## Crystals of space group P4/nmm compared by minimum optical phonon frequency and density

The rows hold 9 crystals of space group P4/nmm. Their minimum optical phonon frequency and density are calculated values, obtained with r2SCAN in the unnamed plane-wave code. Unlike the other values, mean atomic mass is taken directly from the formula.

| crystal | min. optical phonon at Γ (cm⁻¹) | mean atomic mass (u) | density (g/cm³) |
|---|---|---|---|
| ZrAg | 125 | 100 | 8.26 |
| KMgP | 108 | 31 | 2.10 |
| BaZrN2 | 78 | 64 | 5.83 |
| AgPt | 75 | 151 | 15.60 |
| BaGa2 | 73 | 92 | 5.45 |
| PbIF | 36 | 118 | 7.05 |
| NaCuTe | -29 | 71 | 5.26 |
| ZrPtP2 | -100 | 87 | 8.95 |
| ZrPdP2 | -101 | 65 | 6.74 |

Where the density is higher, the mean atomic mass is mostly higher too. Compare BaZrN2 with NaCuTe. The density is 5.83 g/cm³ for BaZrN2 and 5.26 g/cm³ for NaCuTe. The mean atomic mass is 64 u and 71 u. So BaZrN2 has the higher density and yet the lower mean atomic mass. Why is NaCuTe the less dense one? Its atoms occupy more volume, 22.5 Å³ against 18.3 Å³ for BaZrN2. That outweighs their greater mass, since density is mass over volume. The density ranges from 2.10 g/cm³ for KMgP to 15.60 g/cm³ for AgPt. A minus sign on a frequency means the frequency is imaginary. The structure is then unstable in this form.